# Computed volume per atom and formation energy for crystals that contain nitrogen

The table below lists the volume per atom and formation energy of 19 crystals that contain nitrogen. All values were calculated with SevenNet-0 in SevenNet.

| crystal | volume per atom (Å³) | formation energy (eV/atom) |
|---|---|---|
| Nb8CN7 (P-3m1) | 11.0 | -0.95 |
| Nb2CN (Imma) | 11.3 | -0.76 |
| LaY4N5 (R-3m) | 15.5 | -1.64 |
| TaNb5N6 (P-6m2) | 10.9 | -1.01 |
| Bi4N3F3 (C2/m) | 17.6 | -0.62 |
| MgMnGe2N4 (Cm) | 13.5 | -0.09 |
| AlGaB2N4 (P3m1) | 8.5 | -0.75 |
| Al5Ga2BN8 (P3m1) | 10.3 | -1.07 |
| MgSiGeSnN4 (P1) | 13.0 | -0.45 |
| Zr2HfN3 (Immm) | 12.1 | -1.74 |
| ZnIn6SnN8 (P3m1) | 15.6 | 0.05 |
| Ti4WCN4 (Imm2) | 9.8 | -1.30 |
| CrMoN2 (Pmm2) | 9.4 | -0.41 |
| ScAlN2 (Cm) | 10.2 | -1.50 |
| ZrHf2N2 (R3m) | 14.2 | -1.48 |
| Ti2N (I4_1/amd) | 12.7 | -1.37 |
| TaNb5N6 (P-62m) | 10.9 | -1.02 |
| CrMoN2 (R-3m) | 9.3 | -0.44 |
| Ta2VN3 (Amm2) | 10.4 | -0.97 |

Ordering the crystals by volume per atom did not bring their formation energy into any evident pattern. Of the crystals in the table, ZnIn6SnN8 had the highest formation energy, at 0.05 eV/atom, and Zr2HfN3 the lowest, at -1.74 eV/atom.

Calculations of this kind did not establish whether all of these crystals could be made, and some of them existed only on paper.